Crystals of space group Pmm2: mean nearest-neighbour distance and density

For 9 crystals of space group Pmm2, mean nearest-neighbour distance and density were calculated with MACE-MPA-0 using MACE. The results are given below. Whether each of these crystals can actually be made is not established by calculations of this kind, and some are known only on paper.

| crystal | mean nearest-neighbour distance (Å) | density (g/cm³) |
|---|---|---|
| SnC7 | 1.65 | 5.523 |
| AlCuSn2O6 | 2.02 | 5.853 |
| Zr3NbO8 | 2.06 | 5.956 |
| Ca2NbBiO6 | 2.07 | 4.584 |
| TiMoSnC | 2.17 | 6.580 |
| Zr2Pt2Si3Ge | 2.58 | 8.950 |
| Co2Ni2PdPt3 | 2.62 | 14.221 |
| HgPbSeS | 2.74 | 7.703 |
| Ti2AuPd | 2.79 | 10.191 |

Co2Ni2PdPt3 has the highest density, at 14.221 g/cm³. Ca2NbBiO6 has the lowest, at 4.584 g/cm³. Density and mean nearest-neighbour distance tend to move together here. Crystals with a higher density mostly show a larger mean nearest-neighbour distance. AlCuSn2O6 and Ca2NbBiO6 do not follow this tendency. AlCuSn2O6 has the higher density (5.853 g/cm³ against 4.584 g/cm³), but its mean nearest-neighbour distance is smaller (2.02 Å against 2.07 Å). Averaged over the 3 entries that contain oxygen, the density is 5.464 g/cm³, compared with 8.861 g/cm³ for the rest.